### Density of states near the Fermi level and volume per atom computed for a set of crystals that contain lead

Using SCAN in VASP, we computed the density of states near the Fermi level and volume per atom of 19 crystals that contain lead. The table summarizes these results.

| crystal | structure | DOS within 0.2 eV of the Fermi level (states/eV per atom) | volume per atom (Å³) |
|---|---|---|---|
| GaPb | I-4m2 | 0.508 | 25.168 |
| SiPbBi2 | R3m | 0.449 | 35.623 |
| GaPb | CsCl type | 0.444 | 24.986 |
| SiPb | I-4m2 | 0.442 | 23.808 |
| TaPbO3 | cubic perovskite | 0.435 | 13.153 |
| GaPb | R-3m | 0.432 | 25.679 |
| NbPbO3 | cubic perovskite | 0.394 | 13.518 |
| AuPb2 | I4/mcm | 0.353 | 25.610 |
| SrPb3 | Cu3Au type | 0.331 | 30.955 |
| Ag2PbPBr | Cmmm | 0.303 | 24.940 |
| GePb | P3m1 | 0.274 | 31.451 |
| TiPbS3 | cubic perovskite | 0.227 | 21.334 |
| GeSn2Pb3 | Imm2 | 0.197 | 35.790 |
| Al2SnPbO6 | P4/mmm | 0.192 | 10.219 |
| Ge5SnPb4 | I-4m2 | 0.163 | 31.191 |
| Mg2Pb | antifluorite | 0.094 | 26.810 |
| Si4Ge2PbC3 | I-4m2 | 0.092 | 15.637 |
| Ge9Pb | R3m | 0.080 | 24.634 |
| Si5Sn2Pb | Cmm2 | 0.040 | 25.265 |

The table gives no clear link between the density of states near the Fermi level and the volume per atom. At 35.790 Å³, GeSn2Pb3 shows the largest volume per atom of the set. Al2SnPbO6 shows the smallest, with 10.219 Å³.